This table contains calculated values of distance to the site's neighbours and change in volume per atom for 13 point defects in crystals that contain titanium. The calculations used PET-OMat-S and were carried out in UPET.

| crystal | crystal structure | defect | mean distance to neighbours (Å) | change in volume (%) |
|---|---|---|---|---|
| BaTiO3 | Amm2 | 16.7% Ga | 2.0124 | -0.525 |
| LiTi2O4 | spinel | 6.25% B | 2.0552 | 1.868 |
| HfTiPb2O6 | Pmm2 | 8.33% F | 2.0577 | 0.143 |
| HfTiV2O8 | Immm | 12.5% N | 2.0624 | 2.592 |
| TiN | rock salt | Li-doped, cell of 32 atoms | 2.1348 | -0.877 |
| ZrTi2N3 | P-3m1 | Fe-doped, cell of 24 atoms | 2.2040 | -0.019 |
| TiNbN2 | Pmm2 | 6.25% C | 2.2153 | 0.437 |
| Hf2Ti3N5 | R-3m | 6.67% C | 2.2348 | 0.577 |
| ZrHf5TiN7 | R3m | 6.67% Bi | 2.4263 | 2.182 |
| TiB | Pnma | Sc-doped, cell of 32 atoms | 2.4511 | 1.422 |
| ZrHf4Ti2IrSi8 | Pm | Ni-doped, cell of 32 atoms | 2.6313 | -0.320 |
| Ti5NiPd2Si8 | Pm | 20% Ta | 2.6402 | 0.549 |
| TiAl3 | I4/mmm | 25% V | 2.7703 | -1.644 |

The values of change in volume per atom and distance to the site's neighbours in the table are not related in a clear way.